Below are 9 crystals that contain aluminium. We calculated their densities of states near the Fermi level with HISS, using the unnamed plane-wave code. The crystal structures were relaxed beforehand with another method, r2SCAN. The mean atomic mass is not a calculated result. It follows from the formula.

```
crystal    structure  mean atomic mass (u)  DOS within 0.2 eV of the Fermi level (states/eV per atom)
AlIrWMo         Pmmm                 124.7                                                       0.25
AlAg8         I4/mmm                  98.9                                                       0.22
TaAlCo2      Heusler                  81.4                                                       0.23
AlCuMo          Imma                  62.2                                                       0.26
AlGaNi2      Heusler                  53.5                                                       0.27
TaAl6Cu       P4/mmm                  50.8                                                       0.39
AlFe6SnC2      Fm-3m                  50.5                                                       0.28
TiAlCu          Imma                  46.1                                                       0.33
Ti2AlN      P6_3/mmc                  34.2                                                       0.35
```

Crystals with a higher mean atomic mass tend to have a lower density of states near the Fermi level. Not all crystals follow it. TaAl6Cu has a higher mean atomic mass than TiAlCu, 50.8 u versus 46.1 u. Its density of states near the Fermi level, however, is higher: 0.39 states/eV per atom versus 0.33 states/eV per atom. TaAl6Cu has the highest density of states near the Fermi level in the table, with 0.39 states/eV per atom. AlAg8 has the lowest density of states near the Fermi level, with 0.22 states/eV per atom.